The table lists effective hole mass, volume per atom and band gap for 7 crystals that contain aluminium. All values were calculated with PBE in VASP.

```
crystal            hole mass (mₑ)  volume per atom (Å³)  band gap (eV)
Lu2YAl3O9 (Cmmm)              0.8                  10.0          3.023
AlInS3 (R32)                  0.7                  20.1          1.288
ScAlGaN3 (Cmcm)               0.5                  10.1          1.683
Sc3Al4GaN8 (R-3m)             0.4                   9.8          1.333
Al4P3N (R3m)                  0.4                  18.1          0.412
Al5SbAs4 (R3m)                0.3                  24.8          0.637
Al2GaP2N (I-4m2)              0.3                  16.7          0.372
```

- Sort the crystals by effective hole mass. The band gap then mostly rises along the list. So a larger effective hole mass tends to go with a larger band gap.
- Compare AlInS3 with ScAlGaN3. AlInS3 has the larger effective hole mass: 0.7 mₑ against 0.5 mₑ. Its band gap is smaller, though: 1.288 eV against 1.683 eV.
- The largest band gap in the table belongs to Lu2YAl3O9. The smallest belongs to Al2GaP2N.